The values below are calculated with PET-OMat-S in UPET 0.3.1 and cover the surface energy and mean nearest-neighbour distance of 12 films with (100) faces.

```
crystal         crystal structure   film  surface energy (J/m²)  mean nearest-neighbour distance (Å)
MgZnO2(100)                  Cmmm  7.9 Å                  2.543                               1.9313
TiSi(100)                    Pnma  9.7 Å                  2.275                               2.4705
TaWN2(100)                   Imm2  8.7 Å                  2.136                               2.1356
CoPd(100)                    Pmmn  6.6 Å                  1.764                               2.4410
TiCoNiSi6(100)               I4mm  3.7 Å                  1.363                               2.3500
TiNiSi2(100)                 Pmmn  5.8 Å                  1.322                               2.3548
La5As4P(100)                 Immm  6.5 Å                  1.137                               2.9957
LaCoCuGe2(100)              I-4m2  8.3 Å                  1.099                               2.4794
TiAu3(100)                 I4/mmm  4.3 Å                  1.012                               2.7311
CsFeMoP2(100)               I-4m2  5.9 Å                  0.960                               2.5853
LaBiSe2O(100)              P4/nmm  6.2 Å                  0.566                               2.5490
GaIn2Sb3(100)                Imm2  6.8 Å                  0.382                               2.7566
```

Of all crystals listed, La5As4P(100) shows the largest mean nearest-neighbour distance, at 2.9957 Å, while MgZnO2(100) shows the smallest, at 1.9313 Å. In most cases, the crystal with the higher surface energy has the smaller mean nearest-neighbour distance.

Compared with LaBiSe2O(100), La5As4P(100) has a higher surface energy (1.137 J/m² against 0.566 J/m²) but a larger mean nearest-neighbour distance (2.9957 Å against 2.5490 Å), contrary to the trend. TiSi(100) also departs from the trend. It has the higher surface energy (2.275 J/m² against 1.363 J/m² for TiCoNiSi6(100)), yet its mean nearest-neighbour distance is larger (2.4705 Å against 2.3500 Å).